For 6 crystals of space group Cmmm, I calculated the Poisson's ratio, maximum atomic spin moment, transverse speed of sound and longitudinal speed of sound with PBEsol in VASP 6.6.1. The results are in the table below.

| crystal | Poisson's ratio | max. spin moment of an atom (μB) | transverse speed of sound (km/s) | longitudinal speed of sound (km/s) |
|---|---|---|---|---|
| MgMnF4 | 0.3360 | 4.566 | 3.2 | 6.4 |
| MgNiF4 | 0.3191 | 1.686 | 3.4 | 6.6 |
| NaCoF4 | 0.3137 | 3.083 | 2.5 | 4.8 |
| FeCo | 0.3073 | 2.529 | 3.3 | 6.3 |
| NbMnO4 | 0.2738 | 3.544 | 3.8 | 6.8 |
| HfTi2CrN4 | 0.2349 | 1.451 | 4.7 | 8.0 |

Crystals with a higher transverse speed of sound tend, on the whole, to have a higher longitudinal speed of sound as well. This does not hold for FeCo and MgMnF4. The transverse speed of sound of FeCo is higher, at 3.3 km/s against 3.2 km/s, but its longitudinal speed of sound is lower, at 6.3 km/s against 6.4 km/s. The 3 crystals that contain fluorine have a mean longitudinal speed of sound of 5.9 km/s, the others one of 7.0 km/s.